The table lists the density of states near the Fermi level, distance to the site's neighbours and substitution energy of 10 sulfur-doped crystals that contain carbon, all calculated with PBE in VASP 6.6.1.

| crystal | crystal structure | defect | DOS within 0.4 eV of the Fermi level (states/eV per atom) | mean distance to neighbours (Å) | substitution energy (eV) |
|---|---|---|---|---|---|
| Ta6CN2 | P-31m | S-doped, cell of 27 atoms | 0.4 | 2.3352 | 2.87 |
| Zr2Hf2CN3 | R3m | S-doped, cell of 32 atoms | 0.3 | 2.4759 | 2.44 |
| Hf2CN | R-3m | S-doped, cell of 28 atoms | 0.2 | 2.4759 | 2.14 |
| Zr4C3N | R-3m | S-doped, cell of 32 atoms | 0.2 | 2.5116 | 1.40 |
| HfTi3CN3 | P4/mmm | S-doped, cell of 32 atoms | 0.4 | 2.4112 | 1.28 |
| Si2GeC | P3m1 | S-doped, cell of 36 atoms | 0.2 | 2.5011 | −0.50 |
| TiWPC | P-6m2 | S-doped, cell of 32 atoms | 0.4 | 2.5171 | −0.56 |
| HfC | rock salt | S-doped, cell of 54 atoms | 0.2 | 2.4733 | −0.66 |
| ZrHf2C3 | Immm | S-doped, cell of 30 atoms | 0.2 | 2.4966 | −0.84 |
| TaC | WC type | S-doped, cell of 36 atoms | 0.7 | 2.4427 | −1.54 |

Knowing the distance to the site's neighbours of a crystal here tells little about its substitution energy. S-doped Ta6CN2 has the highest substitution energy in the table, 2.87 eV, and S-doped TaC the lowest, −1.54 eV. A mean substitution energy of 2.03 eV characterizes the 5 crystals that contain nitrogen, while the remaining crystals average −0.82 eV. For S-doped Zr4C3N the distance to the site's neighbours is 2.5116 Å and for S-doped TiWPC it is 2.5171 Å, almost the same, but the substitution energy reaches 1.40 eV and −0.56 eV respectively. The defects are neutral, and their energies refer to atoms exchanged with the pure elements.